## Point defects in crystals that contain selenium: gap between filled and empty levels and maximum atomic spin moment

For 7 point defects in crystals that contain selenium the table gives gap between filled and empty levels and maximum atomic spin moment. The numbers were calculated with r2SCAN, run in the unnamed code.

| crystal | crystal structure | defect | gap between filled and empty levels (eV) | max. spin moment of an atom (μB) |
|---|---|---|---|---|
| MgSe | zinc blende | far pair of Mn dopants, cell of 54 atoms | 2.8 | 4.467 |
| GeSnSeS3 | P1 | Cl-doped, cell of 36 atoms | 0.7 | 0.159 |
| Bi2SeO2 | I4/mmm | 6.25% Ru | 0.5 | 3.328 |
| GaCuSe2 | I-42d | Fe-doped, cell of 32 atoms | 0.2 | 3.618 |
| MgMnCr4Se8 | F-43m | Ti-doped, cell of 28 atoms | 0.1 | 4.383 |
| NaCrSe2 | R-3m | Sb-doped, cell of 28 atoms | 0.0 | 2.990 |
| Sc2MnSe4 | spinel | Sc vacancy, cell of 27 atoms | 0.0 | 4.215 |

Knowing the gap between filled and empty levels here tells you little about the maximum atomic spin moment.